In the table, 8 crystals that contain magnesium appear with their density of states near the Fermi level, volume per atom and Fermi velocity. Each value was calculated with PBE+D3(BJ) in GPAW 26.7.0. The calculations said nothing about whether every one of these crystals can be synthesised. Some are known only as predictions.

```
crystal	DOS within 0.2 eV of the Fermi level (states/eV per atom)	volume per atom (Å³)	mean Fermi velocity (×10⁵ m/s)
LuMg (CsCl type)	1.08	24.620	3.739
LaMg (CsCl type)	1.00	29.599	3.777
MgCuPI (R3m)	0.66	22.139	3.183
MgMnPCl (R3m)	0.61	18.877	2.081
SrMgSi (P-6m2)	0.51	26.760	2.783
MgCuPBr (R3m)	0.29	19.972	5.687
Mg2AgAu (Heusler)	0.27	17.201	12.677
MgCuPCl (R3m)	0.27	18.839	6.148
```

As a rule, though not without exceptions, the crystals with the larger volume per atom were also those with the higher density of states near the Fermi level. For SrMgSi compared with MgCuPI, the tendency was reversed. The volume per atom was 26.760 Å³ against 22.139 Å³, while the density of states near the Fermi level was 0.51 states/eV per atom against 0.66 states/eV per atom, so SrMgSi had the larger volume per atom and still the lower density of states near the Fermi level. With a volume per atom of 18.877 Å³, MgMnPCl was close to MgCuPCl at 18.839 Å³. Their densities of states near the Fermi level, however, were clearly apart, at 0.61 states/eV per atom and 0.27 states/eV per atom. The values MgCuPCl 0.27 states/eV per atom, MgCuPBr 0.29 states/eV per atom, MgCuPI 0.66 states/eV per atom showed the density of states near the Fermi level rising at each step as one element was taken further down its group.